### Computed band gap, minimum optical phonon frequency and lattice parameter a of crystals of space group P4/nmm that contain bromine

This page collects the band gap, minimum optical phonon frequency and lattice parameter a of 12 crystals of space group P4/nmm that contain bromine, as calculated with PBE in VASP. No calculation is needed for the mean atomic mass, which is fixed by the chemical formula.

```
crystal	band gap (eV)	min. optical phonon at Γ (cm⁻¹)	mean atomic mass (u)	a (Å)
Ag2IBr	0.8	18	105.6	4.28
BaBrF	4.9	70	78.7	4.54
BaBrCl	4.4	39	84.2	4.92
PbIBr	1.5	-25	138.0	5.46
SrBrF	5.0	84	62.2	4.25
Ag2HBr	1.2	-410	74.2	3.72
BaHBr	3.2	68	72.7	4.56
Ag2BrCl	0.7	23	82.8	4.07
ZrBrCl	0.0	-118	68.9	4.64
PbBrCl	2.7	14	107.5	5.13
CrBrCl	0.0	-153	55.8	4.60
HfBrCl	0.0	-72	97.9	4.57
```

The minimum optical phonon frequency is highest for SrBrF and lowest for Ag2HBr, at 84 cm⁻¹ and -410 cm⁻¹ respectively. Crystals with a higher minimum optical phonon frequency mostly show a larger band gap as well, with some exceptions. This does not hold for Ag2BrCl and PbIBr. The minimum optical phonon frequency of Ag2BrCl is higher (23 cm⁻¹ against -25 cm⁻¹), but its band gap of 0.7 eV is smaller than the 1.5 eV of PbIBr. Likewise, HfBrCl and Ag2HBr do not follow the trend. The minimum optical phonon frequency of HfBrCl is higher, at -72 cm⁻¹ against -410 cm⁻¹ for Ag2HBr, yet the band gap of HfBrCl, 0.0 eV, is smaller than that of Ag2HBr, 1.2 eV. The mean minimum optical phonon frequency is 59 cm⁻¹ for the 3 crystals that contain barium and -71 cm⁻¹ for all the others. Calculations with PBE generally underestimate band gaps compared with measurement. In the table below, any negative phonon frequency should be read as an imaginary one. Such a mode shows that the structure is not stable as it stands.